## Data on crystals that contain arsenic: mean nearest-neighbour distance, minimum optical phonon frequency and maximum zone-centre phonon frequency without LO shift

The table below gives the mean nearest-neighbour distance, minimum optical phonon frequency and maximum zone-centre phonon frequency without LO shift of 13 crystals that contain arsenic, calculated with r2SCAN in VASP.

```
crystal       structure  mean nearest-neighbour distance (Å)  min. optical phonon at Γ (cm⁻¹)  max. phonon at Γ, no LO shift (cm⁻¹)
B2SbAs            P-4m2                               2.1486                            161.2                                680.36
B4SbAsP2           Pmm2                               2.0307                            141.9                                740.58
TaSiAs           P4/nmm                               2.6095                             93.2                                417.89
Al3SbAsP           Imm2                               2.4698                             78.0                                409.64
Sr3As2             Fdd2                               3.0830                             62.2                                171.99
InBSbAs             R3m                               2.2798                             57.0                                603.66
BaCdAsF          P4/nmm                               2.7208                             56.6                                256.57
CdSnAs2           I-42d                               2.6344                             44.6                                226.47
AlGaIn2Sb3As         Cm                               2.6079                             41.2                                326.86
Ga2InSb2As        I-4m2                               2.6165                             41.1                                234.38
AlInBiAs           P3m1                               2.6487                             32.0                                279.19
In4Sb2AsP          P3m1                               2.6840                             29.4                                301.22
Au3AsS3             R3m                               2.2796                            -80.8                                350.76
```

Crystals with a larger mean nearest-neighbour distance tend to have a lower maximum zone-centre phonon frequency without LO shift. In4Sb2AsP is an exception: its mean nearest-neighbour distance is larger than that of Ga2InSb2As (2.6840 Å against 2.6165 Å), yet its maximum zone-centre phonon frequency without LO shift is higher (301.22 cm⁻¹ against 234.38 cm⁻¹). A negative entry in the phonon table stands for an imaginary frequency and shows that the structure is not stable in this form.